Table of net spin moment per atom and density of states near the Fermi level for crystals that contain palladium

The table below lists the net spin moment per atom and density of states near the Fermi level of 12 crystals that contain palladium, all calculated with AM05 in SIESTA. Before these calculations, the structures had been relaxed with PBEsol.

```
crystal             net moment per atom (μB)  DOS within 0.2 eV of the Fermi level (states/eV per atom)
VPdPt2Si2Ge2 (Pm)                       0.07                                                        0.6
MnPd2Pt2Ru3 (Pmmm)                      0.15                                                        1.2
Ni5Pd3 (Pm)                             0.54                                                        2.0
Ni7Pd (Fm-3m)                           0.61                                                        1.7
ZnCo3Au3Pd (P4mm)                       0.68                                                        1.1
ZnCo3PdPt3 (P4mm)                       0.83                                                        1.0
MnCo2Ni4Pd (Pmm2)                       0.96                                                        1.6
MnFePd6 (Fm-3m)                         1.08                                                        0.8
MnCo3Pd2Pt2 (Pmmm)                      1.08                                                        1.5
Fe3Pd4Pt (Pmmm)                         1.33                                                        0.8
MnFe3Pd2Pt2 (Pmmm)                      1.66                                                        1.1
Fe3CoNiPd (Amm2)                        1.73                                                        0.9
```

Ni5Pd3 has the highest density of states near the Fermi level in the table at 2.0 states/eV per atom, and VPdPt2Si2Ge2 the lowest at 0.6 states/eV per atom. I don't see any clear relation between net spin moment per atom and density of states near the Fermi level in this table. Mean density of states near the Fermi level: 1.6 states/eV per atom for the 4 crystals that contain nickel, 1.0 states/eV per atom for all others.